The table lists 19 crystals of space group I-4 with their density, volume per atom and band gap, calculated with r2SCAN in VASP. The mean atomic mass is not a calculated result. It follows from the formula.

```
crystal      density (g/cm³)  volume per atom (Å³)  band gap (eV)  mean atomic mass (u)
Cu2HgGeTe4              6.57                  28.8            0.0                113.84
ZnCdSn2Sb4              5.63                  33.3            0.0                112.78
TiHg2Se4                6.47                  28.1            0.8                109.28
Cu2HgSiTe4              6.39                  28.1            0.5                108.27
Sn9C                    5.91                  30.3            0.0                108.04
CdAg2SnSe4              5.64                  28.1            0.3                 95.34
Zn2AlCuTe4              5.43                  28.0            1.5                 91.46
CdCuAgSnSe4             5.69                  26.2            0.0                 89.80
InCdAgSiSe4             4.89                  28.8            0.6                 84.88
Cd2SnPbP4               5.33                  26.3            0.2                 84.33
MgIn2SnAs4              4.98                  28.0            0.4                 84.04
Al2CdSe4                4.39                  26.0            2.7                 68.89
Cu2HgGeS4               5.49                  20.0            0.4                 66.07
AlPSe4                  3.87                  26.7            1.7                 62.31
MgGa2SiAs4              4.42                  23.1            0.9                 61.44
BaCaW2O8                6.21                  15.0            4.7                 56.09
W2SiGeO8                8.07                  10.2            0.0                 49.70
AlSbO4                  3.09                  19.1            3.8                 35.46
ZrSi4GeN8               4.29                  10.7            2.9                 27.73
```

The volume per atom of ZnCdSn2Sb4, 33.3 Å³, is the largest volume per atom in the table. At the other end stands W2SiGeO8 with 10.2 Å³. The mean atomic mass and the volume per atom tend to increase together. An exception is CdCuAgSnSe4: its mean atomic mass is higher than that of MgIn2SnAs4 (89.80 u against 84.04 u), yet its volume per atom is smaller (26.2 Å³ against 28.0 Å³). The tendency is also not followed by TiHg2Se4 when compared with InCdAgSiSe4. Although a higher mean atomic mass is recorded for TiHg2Se4 (109.28 u, against 84.88 u for InCdAgSiSe4), its volume per atom of 28.1 Å³ is smaller than that of InCdAgSiSe4, which is 28.8 Å³.